Crystals that contain nitrogen: band gaps

Below are the band gaps of 12 crystals that contain nitrogen. The calculations used G0W0@PBE as implemented in ABINIT. These calculations start from structures relaxed with PBEsol. Unlike the other columns, the mean atomic mass is fixed by the formula alone.

```
crystal	band gap (eV)	mean atomic mass (u)
Ca3BiN (Pm-3m)	0.835	69
YN (rock salt)	0.623	51
Y2GaN3 (P3m1)	1.552	48
YGaN2 (P-4m2)	1.102	47
RbTiCuN2 (P-4m2)	1.008	45
Sc2InN3 (P-3m1)	2.044	41
Sc2GaN3 (P3m1)	3.208	34
Sc2GaN3 (P-3m1)	1.780	34
ScAlN2 (P-4m2)	3.119	25
AlN (NiAs type)	6.246	20
AlBN2 (P-4m2)	4.524	16
Li3N (P6/mmm)	1.746	9
```

The mean atomic mass and the band gap tend to move in opposite directions: a higher mean atomic mass usually comes with a smaller band gap. Sc2GaN3 (P3m1) and Li3N run counter to this tendency. The mean atomic mass of Sc2GaN3 (P3m1) (34 u) exceeds that of Li3N (9 u), whereas the band gap of Sc2GaN3 (P3m1) (3.208 eV) is larger than that of Li3N (1.746 eV). The band gap is largest for AlN, at 6.246 eV, and smallest for YN, at 0.623 eV.